### Crystals of two elements: band gaps

VASP 6.6.1 calculations with HSE06 give the band gaps listed here for 8 crystals of two elements. The crystal structures were relaxed beforehand with PBEsol. The atomic mass column is taken from the chemical formula alone.

| crystal | band gap (eV) | mean atomic mass (u) |
|---|---|---|
| Sc2O3 (R3m) | 4.65 | 27.58 |
| VO2 (Pnma) | 1.63 | 27.65 |
| WS3 (Cmce) | 1.52 | 70.00 |
| Lu2O3 (P-4m2) | 2.64 | 79.59 |
| Ag2S (Cmcm) | 2.16 | 82.60 |
| LaP (rock salt) | 0.00 | 84.94 |
| AuF (rock salt) | 0.00 | 107.98 |
| BiAs (R3m) | 0.00 | 141.95 |

Crystals with a higher mean atomic mass mostly have a smaller band gap. Compare Lu2O3 and VO2: the mean atomic mass is higher for Lu2O3 (79.59 u, against 27.65 u), but the band gap is larger (2.64 eV, against 1.63 eV).

The tendency also fails for Ag2S and WS3. With 82.60 u against 70.00 u, Ag2S has the higher mean atomic mass, while its band gap is larger: 2.16 eV against 1.52 eV. Mean band gap: 2.97 eV for the 3 crystals that contain oxygen, 0.74 eV for the rest. A similar mean atomic mass need not mean a similar band gap. Sc2O3 has 27.58 u and 4.65 eV, VO2 has 27.65 u and 1.63 eV.